**Results for crystals that contain fluorine: band gap, bulk modulus and shear modulus**

The table below lists 13 crystals that contain fluorine with their band gap, bulk modulus and shear modulus. All values were calculated with PBEsol in ABINIT.

```
crystal	structure	band gap (eV)	bulk modulus (GPa)	shear modulus (GPa)
Cs2YAgF6	Fm-3m	3.16	43.3	11
NaMgF3	cubic perovskite	5.97	74.8	45
KMgF3	cubic perovskite	7.08	71.3	46
InF3	ReO3 type	3.75	91.2	35
YF3	ReO3 type	7.37	77.5	30
CsHgF3	cubic perovskite	0.50	57.0	18
RbSnF3	cubic perovskite	1.48	45.1	15
ScF3	ReO3 type	6.30	96.7	43
AlF3	ReO3 type	7.64	129.8	80
MgAgF3	cubic perovskite	1.89	87.7	39
KSnF3	cubic perovskite	1.50	44.1	14
BaLiF3	cubic perovskite	6.60	78.3	48
BiF3	ReO3 type	3.00	68.5	24
```

- In most cases, the crystal with the larger band gap also has the higher shear modulus.
- YF3 and NaMgF3 go against this tendency. With a band gap of 7.37 eV, YF3 is above NaMgF3 (5.97 eV), while the shear modulus of YF3, 30 GPa, is lower than that of NaMgF3, 45 GPa.
- Likewise, Cs2YAgF6 does not follow the tendency when set beside CsHgF3. Its band gap (3.16 eV) is larger than that of CsHgF3 (0.50 eV), while its shear modulus (11 GPa) is lower than that of CsHgF3 (18 GPa).
- The largest band gap in the table belongs to AlF3, with 7.64 eV, and the smallest to CsHgF3, with 0.50 eV.

Band gaps calculated with PBEsol are usually smaller than measured ones.